Calculations with vdW-DF-cx in SIESTA give the lattice parameter a, density and bulk modulus listed below for 10 crystals of space group Fm-3m.

| crystal | a (Å) | density (g/cm³) | bulk modulus (GPa) |
|---|---|---|---|
| CaSiF6 | 7.933 | 2.4 | 64 |
| Rb2NaYF6 | 8.934 | 3.7 | 36 |
| MgSc6CdC2 | 9.101 | 3.8 | 93 |
| LaSc3 | 7.496 | 4.3 | 51 |
| Cs2NaYF6 | 9.090 | 4.3 | 32 |
| BaCaNb2O6 | 8.095 | 5.7 | 188 |
| BaSrNb2O6 | 8.128 | 6.3 | 186 |
| Zn6Mo | 7.557 | 7.5 | 113 |
| BaNb2PbO6 | 8.152 | 7.7 | 188 |
| Ag3W | 6.416 | 12.8 | 169 |

The mean bulk modulus is 187 GPa for the 3 crystals that contain barium and 80 GPa for the others. The density broadly follows the bulk modulus: where the bulk modulus is higher, the density is mostly higher too. One exception concerns CaSiF6 and Cs2NaYF6. The bulk modulus is higher for CaSiF6 (64 GPa) than for Cs2NaYF6 (32 GPa), while the density of CaSiF6, at 2.4 g/cm³, is lower than that of Cs2NaYF6, at 4.3 g/cm³.